Calculated values of formation energy and density for 12 crystals that contain nitrogen follow. Method: PET-OMAD-S. Program: UPET. The mean atomic mass is not calculated but follows from the formula.

| crystal | formation energy (eV/atom) | density (g/cm³) | mean atomic mass (u) |
|---|---|---|---|
| In4As3N (Pm-3m) | 0.2756 | 7.075 | 87 |
| In7As2N5 (R3m) | 0.0979 | 6.559 | 73 |
| YGaBiN3 (P3m1) | -0.3680 | 8.497 | 68 |
| TlCN2 (P6_3/mmc) | 0.3594 | 6.152 | 61 |
| Al4In6As2P7N (Pm) | -0.2530 | 4.314 | 59 |
| Ti2WCN2 (Imm2) | -1.1683 | 9.133 | 53 |
| YSc2Ga2N5 (I-4m2) | -1.1892 | 4.729 | 39 |
| Ti2AlN (P6_3/mmc) | -1.3096 | 4.414 | 34 |
| ScInB2N4 (P3m1) | -0.3839 | 4.812 | 30 |
| Sc3AlN4 (P2/c) | -1.8458 | 4.316 | 27 |
| Si2GeN4 (spinel) | -0.8880 | 4.994 | 26 |
| B8P7N (P3m1) | -0.3902 | 3.056 | 20 |

As a rule, the formation energy is higher where the mean atomic mass is higher. Against this, Ti2AlN has a higher mean atomic mass than B8P7N (34 u against 20 u) but a lower formation energy (-1.3096 eV/atom against -0.3902 eV/atom).